We look at 14 sheets that contain bismuth in this table. The electron affinity, ionisation energy and layer spacing were calculated with LDA, using SIESTA.

| crystal | form | electron affinity (eV) | ionisation energy (eV) | layer spacing (Å) |
|---|---|---|---|---|
| BiSbTe3 | 2 layers | 4.559 | 5.09 | 10.07 |
| Bi4Te3Se3 | 2 layers | 5.059 | 5.54 | 9.75 |
| Bi2TeSe2 | parallel, Se over Se | 5.035 | 5.82 | 10.69 |
| BiSbTeSe2 | 2 layers | 5.055 | 5.61 | 9.46 |
| Bi2Te3 | 3 layers | 4.676 | 5.12 | 10.03 |
| Bi2S2O | 2 layers | 4.747 | 5.36 | 13.72 |
| MnBi2Te4 | 2 layers | 4.406 | 4.77 | 13.40 |
| Bi2Te2Se | 3 layers | 4.846 | 5.22 | 9.87 |
| Ge2Bi2Se5 | 2 layers | 5.059 | 5.40 | 15.88 |
| PbBi2Te4 | 2 layers | 4.572 | 5.14 | 13.77 |
| BiSbTe2Se | 2 layers | 4.767 | 5.18 | 9.73 |
| LiBiCl4 | 2 layers | 4.864 | 7.53 | 5.68 |
| GeSnBi4Te8 | 2 layers | 4.545 | 5.06 | 13.61 |
| Bi2Se3 | 2 layers | 5.475 | 5.91 | 9.38 |

Compare the electron affinity with the ionisation energy. On the whole, a larger electron affinity comes with a higher ionisation energy. Bi4Te3Se3 and LiBiCl4 break the pattern. Bi4Te3Se3 has the larger electron affinity, at 5.059 eV against 4.864 eV. Its ionisation energy, 5.54 eV, is lower than the 7.53 eV of LiBiCl4. Also look at Ge2Bi2Se5 and Bi2TeSe2. With 5.059 eV, Ge2Bi2Se5 has a larger electron affinity than Bi2TeSe2, which has 5.035 eV. The ionisation energy does not follow. It is 5.40 eV for Ge2Bi2Se5 and 5.82 eV for Bi2TeSe2. So the ionisation energy of Ge2Bi2Se5 is lower. Bi2Te2Se and LiBiCl4 have nearly the same electron affinity, 4.846 eV and 4.864 eV. Their ionisation energy differs clearly: 5.22 eV against 7.53 eV. The mean electron affinity is 5.042 eV for the 7 crystals that contain selenium. It is 4.624 eV for all the others.